### Results for crystals of space group P-6m2: mean nearest-neighbour distance and maximum atomic spin moment

Calculations with PBEsol in VASP 6.6.1 gave the mean nearest-neighbour distance and maximum atomic spin moment shown below for 11 crystals of space group P-6m2. The column for mean atomic mass follows directly from each formula and involves no calculation of the crystal.

```
crystal      mean nearest-neighbour distance (Å)  mean atomic mass (u)  max. spin moment of an atom (μB)
MnCN2                                      1.477                  23.7                              4.28
Mn3Fe3Si2                                  2.457                  48.6                              1.45
CsRbNi2Cl6                                 2.594                  54.8                              1.41
Cr4AlPbC2                                  2.171                  58.3                              0.74
NiCu                                       2.462                  61.1                              0.65
Mn2FeCoGe2                                 2.370                  61.7                              2.31
Mn2CoNiGe2                                 2.390                  62.1                              2.57
La2Zn2CoNi7                                2.497                  73.2                              0.96
Co6NiPt                                    2.446                  75.9                              1.69
Co6RuW                                     2.458                  79.8                              0.60
TbInAs                                     2.899                 116.2                              5.61
```

The data give no clear link between the mean nearest-neighbour distance and the maximum atomic spin moment. Of all entries, TbInAs has the largest maximum atomic spin moment (5.61 μB). The smallest belongs to Co6RuW (0.60 μB).

Caveat: these results do not establish that every crystal here can be made. Some exist only on paper.